**Table of mean nearest-neighbour distance and effective hole mass for crystals that contain oxygen**

The table below lists the mean nearest-neighbour distance and effective hole mass of 8 crystals that contain oxygen, calculated with PBE in CP2K 2026.2. The mean atomic mass is listed for reference and follows from the formula, not from any calculation.

```json
[
  {"crystal": "Bi2SeO2 (I4/mmm)", "mean nearest-neighbour distance (Å)": 2.557, "hole mass (mₑ)": 0.47, "mean atomic mass (u)": 105.8},
  {"crystal": "La2LuYO6 (P3m1)", "mean nearest-neighbour distance (Å)": 2.317, "hole mass (mₑ)": 1.16, "mean atomic mass (u)": 63.8},
  {"crystal": "YGa2InO6 (P-3m1)", "mean nearest-neighbour distance (Å)": 2.023, "hole mass (mₑ)": 1.95, "mean atomic mass (u)": 43.9},
  {"crystal": "Sr3Zr2SnO9 (P4/mmm)", "mean nearest-neighbour distance (Å)": 2.249, "hole mass (mₑ)": 1.33, "mean atomic mass (u)": 47.2},
  {"crystal": "TaVO5 (P2_1/m)", "mean nearest-neighbour distance (Å)": 1.787, "hole mass (mₑ)": 2.36, "mean atomic mass (u)": 44.6},
  {"crystal": "La2ScTaO7 (Cmmm)", "mean nearest-neighbour distance (Å)": 2.143, "hole mass (mₑ)": 1.49, "mean atomic mass (u)": 56.0},
  {"crystal": "BaTiFe2O6 (R3)", "mean nearest-neighbour distance (Å)": 2.023, "hole mass (mₑ)": 1.93, "mean atomic mass (u)": 39.3},
  {"crystal": "BaZrO3 (cubic perovskite)", "mean nearest-neighbour distance (Å)": 2.300, "hole mass (mₑ)": 1.20, "mean atomic mass (u)": 55.3}
]
```

In most cases, the crystal with the larger mean nearest-neighbour distance has the smaller effective hole mass.